In this example, VASP and HSE03 were used to calculate the band gaps for 9 crystals that contain zirconium, and the results are collected in the table below. One detail to keep in mind is that the crystal structures were relaxed with r2SCAN before these calculations were made. Keep in mind that the mean atomic mass needs no calculation of this kind, since the formula already fixes it.

```
crystal	structure	band gap (eV)	mean atomic mass (u)
Zr2AlB6	R-3m	0.000	30.5
ZrHfTi2O8	Pmmm	3.096	41.1
BaCaZr2O6	I-42m	4.975	45.6
ZrHf2SiO8	C222	5.316	50.4
Ba3CaZr4O12	P-42m	4.657	50.4
ZrC	zinc blende	0.794	51.6
BaZrO3	I4/mcm	4.429	55.3
ZrTi2Pb3O9	P4/mmm	2.602	63.5
ZrHf2Pb3O9	P4/mmm	3.304	80.9
```

- Looking down the column, ZrHf2SiO8 has the largest band gap in the table (5.316 eV), while Zr2AlB6 has the smallest (0.000 eV).
- Within this table, knowing the mean atomic mass of a crystal does not help to predict its band gap in any clear way.
- The 3 crystals that contain barium have a mean band gap of 4.687 eV. For the others, the mean is 2.519 eV.